**Values of change in volume per atom and maximum gap near the Fermi level in point defects in crystals that contain phosphorus**

Below you will find 10 point defects in crystals that contain phosphorus, each with its change in volume per atom and maximum gap near the Fermi level as calculated in VASP with PBEsol.

```
crystal     crystal structure                                          defect  change in volume (%)  max. gap near the Fermi level (eV)
AuPO4                    C2/c                                        12.5% Se                 13.58                                1.89
Mg3P2                   Pn-3m                                          25% Se                  2.42                                0.41
Al2GaP3                  P3m1                      Hg-doped, cell of 24 atoms                  1.52                                1.11
ZnGeP2                  I-42d                      Se-doped, cell of 32 atoms                  1.41                                0.64
ZnSnP2                  I-42d                      Pb-doped, cell of 40 atoms                  0.52                                0.67
AlGa2In3P6               P3m1                                        5.56% Ge                  0.49                                0.26
AlInAsP                  P3m1  25% Se, +1% biaxial strain in the (0001) plane                  0.41                                0.92
PdP2                     C2/c                                        4.17% Si                 −0.18                                0.28
AlP               zinc blende                      Zn-doped, cell of 32 atoms                 −0.27                                1.40
InPS4                     I-4                      Cd-doped, cell of 30 atoms                 −0.61                                2.23
```

Cd-doped InPS4 has the largest maximum gap near the Fermi level in the table, at 2.23 eV. The smallest maximum gap near the Fermi level belongs to AlGa2In3P6 with 5.56% Ge, at 0.26 eV. The change in volume per atom does not follow the maximum gap near the Fermi level in any obvious way in this set.